### Computed density of states near the Fermi level, work function, surface energy and mean nearest-neighbour distance: films that contain nitrogen

VASP calculations with PBEsol give the density of states near the Fermi level, work function, surface energy and mean nearest-neighbour distance listed here for 18 films that contain nitrogen.

```
crystal	crystal structure	film	DOS within 0.2 eV of the Fermi level (states/eV per atom)	work function (eV)	surface energy (J/m²)	mean nearest-neighbour distance (Å)
ScN(001)	rock salt	17.9 Å	0.02	3.60	1.346	2.2058
HfTiN2(110)	P4/mmm	10.9 Å	0.39	2.50	1.545	2.1319
TiMoN2(11-20)	P-6m2	3.5 Å	0.57	3.74	1.569	1.9610
HfN(001)	rock salt	6.7 Å	0.32	2.30	1.712	2.1853
Ti2VMoN2(100)	Imm2	6.0 Å	1.00	3.70	2.143	1.9634
MoN(11-20)	WC type	8.5 Å	0.62	4.39	2.220	2.1070
HfNbN2(001)	Pmmn	10.5 Å	0.38	3.71	2.468	2.1763
Mo2N(10-11)	R-3m	12.3 Å	0.63	4.01	2.595	2.0952
CrMoCN(11-20)	P3m1	5.6 Å	0.65	4.26	2.668	1.9339
Ti2V2CN(100)	C2/m	10.2 Å	0.74	3.57	2.708	1.9868
ZrHfN2(010)	C2/m	7.9 Å	0.58	3.90	2.850	2.1517
TaNbCN(11-20)	R3m	9.4 Å	0.45	3.96	2.957	2.1006
VWN2(100)	Imm2	5.6 Å	0.68	4.50	2.988	2.0122
TiWN2(11-20)	P-6m2	7.1 Å	0.68	4.33	3.173	2.0659
HfTaCN(11-20)	R3m	7.9 Å	0.42	3.64	3.297	2.1198
Hf4CN3(11-20)	R-3m	6.4 Å	0.45	3.51	3.309	2.1421
Ta2NbN3(10-10)	P-62m	13.5 Å	0.40	4.68	3.539	2.0470
Ta3CN2(010)	Amm2	9.0 Å	0.50	4.67	3.811	2.0375
```

A smaller mean nearest-neighbour distance is mostly found in crystals whose density of states near the Fermi level is higher. ZrHfN2(010) does not fit this trend. Its density of states near the Fermi level is higher than that of Ta2NbN3(10-10) (0.58 states/eV per atom against 0.40 states/eV per atom), yet its mean nearest-neighbour distance is larger (2.1517 Å against 2.0470 Å). The tendency also fails for TiWN2(11-20) and TiMoN2(11-20). With 0.68 states/eV per atom against 0.57 states/eV per atom, TiWN2(11-20) has the higher density of states near the Fermi level, while its mean nearest-neighbour distance is larger: 2.0659 Å against 1.9610 Å. The density of states near the Fermi level is highest for Ti2VMoN2(100), at 1.00 states/eV per atom, and lowest for ScN(001), at 0.02 states/eV per atom.